Crystals of space group Cm and their calculated formation energy, effective hole mass and band gap

For 14 crystals of space group Cm, the formation energy, effective hole mass and band gap given below were obtained from r2SCAN+rVV10 calculations performed in VASP.

| crystal | formation energy (eV/atom) | hole mass (mₑ) | band gap (eV) |
|---|---|---|---|
| Bi3SbTe5Se | -0.2500 | 0.15 | 0.50 |
| Mo4Te7Se | -0.3495 | 1.58 | 0.81 |
| Sn8TeSe7 | -0.4406 | 0.37 | 0.81 |
| Mo4Te5Se2S | -0.4725 | 1.38 | 0.52 |
| Sn8TeS7 | -0.5040 | 0.55 | 0.78 |
| Mo4Te4Se3S | -0.5394 | 1.56 | 0.65 |
| Mo4Te3S5 | -0.7520 | 1.10 | 0.71 |
| MgPbSe2 | -0.8549 | 0.18 | 0.92 |
| ZrSn2Se3S3 | -0.8645 | 0.42 | 0.62 |
| Al3B4N7 | -1.0973 | 1.29 | 3.39 |
| Sn8TeO7 | -1.1522 | 0.82 | 1.11 |
| Mg4Te3S | -1.1542 | 0.55 | 2.41 |
| Sc2TeSeS | -1.8055 | 0.51 | 0.49 |
| Sc4Te2SeS3 | -1.8493 | 0.51 | 0.50 |

Within the present data, the effective hole mass gives no clear indication of the band gap. For Sn8TeO7 0.82 mₑ, Sn8TeS7 0.55 mₑ, Sn8TeSe7 0.37 mₑ, which differ only in one element taken down a group, the effective hole mass falls steadily. Averaged over the 4 crystals that contain molybdenum, the effective hole mass is 1.41 mₑ. For the remaining crystals, the mean is 0.54 mₑ. The effective hole mass of Mo4Te7Se, 1.58 mₑ, is the largest effective hole mass in the set. At the other end lies Bi3SbTe5Se, with 0.15 mₑ.